## Computed band gaps of selected crystals that contain fluorine

The table below lists the band gaps of 13 crystals that contain fluorine, as calculated with PBE+D3(BJ) in Quantum ESPRESSO. The mean atomic mass in the table is not a result of the calculations but follows directly from the chemical formula.

```
crystal,structure,band gap (eV),mean atomic mass (u)
LiHF2,R-3m,8.2,11.49
LiF,rock salt,9.4,12.97
SF4,P2_12_12_1,4.6,21.61
CuHClF,R3m,1.1,29.75
RbO3F,R3m,2.3,30.49
SeF4,P2_12_12_1,4.1,30.99
TeF4,P2_12_12_1,3.9,40.72
HgSnF6,P4/mmm,0.0,54.16
LiSbBr2F2,Pmn2_1,2.8,54.42
InAgCl2F2,P4mm,0.0,55.26
AgSbBr2F2,P4mm,0.0,71.24
InAuNF,R3m,0.0,86.20
InBiNF,P3m1,0.0,89.20
```

- Crystals with a higher mean atomic mass tend, on the whole, to have a smaller band gap.
- The tendency does not hold for TeF4 and CuHClF. With a mean atomic mass of 40.72 u, TeF4 exceeds CuHClF (29.75 u) in this respect, but its band gap of 3.9 eV is larger than that of CuHClF, which is 1.1 eV.
- A mean band gap of 6.8 eV is found for the 3 entries that contain lithium, compared with 1.6 eV for the rest of the table.